**Calculated change in volume per atom and density of states near the Fermi level of point defects in crystals that contain sulfur**

Here you find 11 point defects in crystals that contain sulfur with their change in volume per atom and density of states near the Fermi level, all calculated with optB88-vdW using CP2K.

| crystal | crystal structure | defect | change in volume (%) | DOS within 0.4 eV of the Fermi level (states/eV per atom) |
|---|---|---|---|---|
| TaNbTe2SeS | P3m1 | N-doped, cell of 36 atoms | -0.72 | 0.718 |
| TaMoS4 | P-6m2 | Cl-doped, cell of 24 atoms | -0.58 | 0.482 |
| HfWTe3S | P3m1 | Ta-doped, cell of 24 atoms | -1.39 | 0.477 |
| TaWTeS3 | P3m1 | 8.33% Cl | 0.16 | 0.301 |
| Ir3S8 | R-3 | Se-doped, cell of 33 atoms | 1.16 | 0.296 |
| NbSn2Se3S3 | P3m1 | Te-doped, cell of 36 atoms | 1.18 | 0.290 |
| TaNbS8 | P422 | 12.5% Se | 2.66 | 0.247 |
| Pt4Se7S | Pm | 14.3% As | -3.73 | 0.246 |
| HfTeS | P3m1 | Cl-doped, cell of 27 atoms | 0.18 | 0.216 |
| PtSeS | P3m1 | 8.33% P | -1.58 | 0.184 |
| NbW2MoS8 | P-6m2 | 3.12% Sb | 1.76 | 0.181 |

No crystal in the table has a density of states near the Fermi level above that of N-doped TaNbTe2SeS (0.718 states/eV per atom) or below that of NbW2MoS8 with 3.12% Sb (0.181 states/eV per atom). Among these crystals, knowing the density of states near the Fermi level tells me little about the change in volume per atom. A mean density of states near the Fermi level of 0.437 states/eV per atom holds for the 4 crystals that contain tantalum, and one of 0.270 states/eV per atom for all others.